Below are shear modulus and bulk modulus of 10 crystals of three elements. They come from PET-OMAD-S calculations run in UPET. Unlike the other columns, the mean atomic mass follows from the formula and was not calculated.

| crystal | shear modulus (GPa) | bulk modulus (GPa) | mean atomic mass (u) |
|---|---|---|---|
| ZrW3N4 (Pm-3m) | 115 | 372 | 87.35 |
| MoPN3 (Amm2) | 62 | 201 | 33.79 |
| Al2SbAs (R3m) | 31 | 57 | 62.66 |
| NaInS2 (R-3m) | 29 | 48 | 50.48 |
| Cd3PbSe4 (Pm-3m) | 28 | 64 | 107.54 |
| Ga6BiSb5 (P-4m2) | 24 | 47 | 103.01 |
| MgHfSb2 (R-3m) | 21 | 63 | 111.58 |
| Cd2AgAu (Heusler) | 18 | 100 | 132.41 |
| Li2TlCd (F-43m) | 16 | 38 | 82.67 |
| Na3LiTe2 (Pn-3m) | 8 | 21 | 55.19 |

For the bulk modulus, Na3LiTe2 marks the low end of the table and ZrW3N4 the high end. Sorting by the shear modulus roughly sorts the crystals by the bulk modulus as well, in the same direction. The tendency does not hold for NaInS2 and Cd2AgAu. NaInS2 has a higher shear modulus (29 GPa vs. 18 GPa). Its bulk modulus is nonetheless lower (48 GPa vs. 100 GPa).